For 7 crystals that contain hafnium we calculated the band gaps with PBE in PySCF, and the table collects those values. One thing to keep in mind: the structures were relaxed beforehand with a different method, LDA. The mean atomic mass column is just worked out from the formula of each crystal.

| crystal | structure | band gap (eV) | mean atomic mass (u) |
|---|---|---|---|
| ZrHfO4 | P-4m2 | 4.29 | 55.6 |
| Sr2HfTiO6 | P4mm | 2.65 | 49.8 |
| Ba2HfTiO6 | P4mm | 2.49 | 59.7 |
| SrHf2ZnO6 | P4/mmm | 0.45 | 60.6 |
| HfN | rock salt | 0.00 | 96.2 |
| HfC | rock salt | 0.00 | 95.3 |
| ScHfN2 | P4/mmm | 0.00 | 62.9 |

Averaged over the 4 crystals that contain oxygen, the band gap is 2.47 eV, while the others come to 0.00 eV. If you sort by band gap, the mean atomic mass mostly goes down, so a larger band gap tends to come with a lower mean atomic mass. Not every crystal fits, though. ZrHfO4 has a band gap of 4.29 eV against 2.65 eV for Sr2HfTiO6, but its mean atomic mass, at 55.6 u, is higher than the 49.8 u of Sr2HfTiO6.

Measured band gaps are usually larger than those calculated with PBE.